Calculated formation energy and volume per atom for crystals that contain oxygen

The formation energy and volume per atom shown here for 9 crystals that contain oxygen were obtained by calculation, with SevenNet-l3i5 as the method and SevenNet as the program.

| crystal | structure | formation energy (eV/atom) | volume per atom (Å³) |
|---|---|---|---|
| Cs6IClO2 | P-6m2 | -1.335 | 41.3 |
| Ba2Bi2Se3O2 | C2/m | -1.516 | 27.5 |
| BaSr2O3 | P-3m1 | -2.633 | 19.0 |
| Ti6O | P-31m | -0.847 | 15.4 |
| SrSn2PbO6 | Pmn2_1 | -1.810 | 13.9 |
| SrCaSn2O6 | Imm2 | -2.211 | 13.4 |
| TaO2 | Pa-3 | -2.355 | 11.0 |
| TiO | C2/m | -2.499 | 10.9 |
| HfTiO4 | R-3m | -3.100 | 10.1 |

- As a rule, though not a strict one, the crystals with a larger volume per atom are also those with a higher formation energy.
- BaSr2O3 does not fit this tendency: its volume per atom is larger than that of SrCaSn2O6 (19.0 Å³ against 13.4 Å³), yet its formation energy is lower (-2.633 eV/atom against -2.211 eV/atom).
- Of all the crystals listed, Ti6O has the highest formation energy (-0.847 eV/atom) and HfTiO4 the lowest (-3.100 eV/atom).